Density of states near the Fermi level, mean nearest-neighbour distance and formation energy for crystals of space group Cmmm: calculated values

The table below gives the density of states near the Fermi level, mean nearest-neighbour distance and formation energy of 13 crystals of space group Cmmm, as calculated with PW91 in VASP 6.6.1. Unlike the other columns, the mean atomic mass follows from the formula and not from the calculations.

| crystal | DOS within 0.2 eV of the Fermi level (states/eV per atom) | mean nearest-neighbour distance (Å) | formation energy (eV/atom) | mean atomic mass (u) |
|---|---|---|---|---|
| ZrHfTi2N4 | 0.44 | 2.206 | −1.743 | 52.68 |
| ZrSiS4 | 0.13 | 2.373 | −0.863 | 41.26 |
| ZrSiSe4 | 0.18 | 2.532 | −0.642 | 72.53 |
| TiAl6W | 0.24 | 2.697 | −0.304 | 49.20 |
| NbAl6W | 0.38 | 2.710 | −0.275 | 54.83 |
| TaAl6W | 0.37 | 2.715 | −0.224 | 65.84 |
| Ti3TaW4 | 1.19 | 2.732 | −0.002 | 132.49 |
| TaW4Mo3 | 0.47 | 2.742 | −0.033 | 150.52 |
| NbW5 | 0.44 | 2.756 | −0.036 | 168.68 |
| TaW5 | 0.42 | 2.756 | −0.041 | 183.36 |
| W5Mo | 0.52 | 2.756 | 0.002 | 169.19 |
| TaNb3W4 | 0.70 | 2.759 | −0.031 | 149.38 |
| NbMo | 0.64 | 2.792 | −0.070 | 94.43 |

Where the density of states near the Fermi level is higher, the formation energy is mostly higher too. Against this tendency, ZrHfTi2N4 has a higher density of states near the Fermi level than TaAl6W (0.44 states/eV per atom against 0.37 states/eV per atom) and still a lower formation energy (−1.743 eV/atom against −0.224 eV/atom).

Likewise, TaNb3W4 does not follow the tendency when set beside W5Mo. At 0.70 states/eV per atom, its density of states near the Fermi level is higher than the 0.52 states/eV per atom of W5Mo, while its formation energy (−0.031 eV/atom) is lower than that of W5Mo (0.002 eV/atom). The 3 crystals that contain zirconium have a mean density of states near the Fermi level of 0.25 states/eV per atom, and the others one of 0.54 states/eV per atom.